Calculated net spin moments per atom of crystals of space group Cmme

For 6 crystals of space group Cmme I calculated the net spin moments per atom with WC, running the calculations in FLEUR MaX-R8.1. The table lists the results. Before these calculations, the crystal structures were relaxed with PBEsol. The column with the mean atomic mass comes from the formulas, not from the calculations.

```
crystal  mean atomic mass (u)  net moment per atom (μB)
NdClO                   65.23                      0.00
NiCu3                   62.33                      0.06
CoCu3                   62.39                      0.41
MnFe                    55.39                      1.39
Fe2Ni                   56.79                      1.66
FeCo                    57.39                      2.07
```

On the whole, a higher mean atomic mass goes with a smaller net spin moment per atom in this table. Against this tendency, the net spin moment per atom of FeCo (2.07 μB) is larger than that of MnFe (1.39 μB), although FeCo has a higher mean atomic mass (57.39 u against 55.39 u).